**Computed longitudinal speed of sound, bulk modulus, shear modulus and elastic constant C11 for crystals that contain silver**

Table 1 lists the longitudinal speed of sound, bulk modulus, shear modulus and elastic constant C11 of 15 crystals that contain silver, calculated at the r2SCAN level with the unnamed code.

| crystal | structure | longitudinal speed of sound (km/s) | bulk modulus (GPa) | shear modulus (GPa) | C11 (GPa) |
|---|---|---|---|---|---|
| NiAgRu2 | P4/mmm | 5.5 | 229.08 | 79.60 | 330.45 |
| AgPt2Ru | P3m1 | 4.4 | 218.90 | 66.34 | 374.54 |
| AgRh3 | P4/mmm | 5.3 | 206.19 | 96.55 | 381.92 |
| TaNbAg2O6 | R3 | 5.3 | 162.47 | 44.08 | 241.16 |
| Al5AgWMo | P4/mmm | 6.4 | 157.45 | 99.88 | 254.56 |
| Ag3Pt | Cu3Au type | 3.8 | 136.48 | 36.71 | 163.47 |
| Ti3Ag | Cu3Au type | 4.7 | 121.45 | 11.64 | 155.43 |
| LaAg3B2 | P6/mmm | 4.7 | 116.06 | 50.08 | 178.20 |
| Ag3Au | Cu3Au type | 3.5 | 115.39 | 30.23 | 138.16 |
| ZrTiAg | P4/nmm | 4.9 | 113.71 | 42.65 | 142.83 |
| AlAg | NiAs type | 4.6 | 102.17 | 33.27 | 139.50 |
| YAgGe | P-62m | 4.8 | 90.67 | 56.57 | 156.99 |
| ThAg2 | P6/mmm | 3.6 | 89.86 | 36.99 | 160.62 |
| ScAg | CsCl type | 4.6 | 89.41 | 33.40 | 115.57 |
| AgPdSnSb | P3m1 | 3.6 | 78.32 | 23.03 | 107.89 |

Crystals with a higher elastic constant C11 tend to have a higher bulk modulus as well. Exceptions do occur. ThAg2 has a higher elastic constant C11 than Ag3Au (160.62 GPa against 138.16 GPa), yet its bulk modulus is lower (89.86 GPa against 115.39 GPa). At 229.08 GPa, the bulk modulus of NiAgRu2 is the highest in the table. That of AgPdSnSb, 78.32 GPa, is the lowest.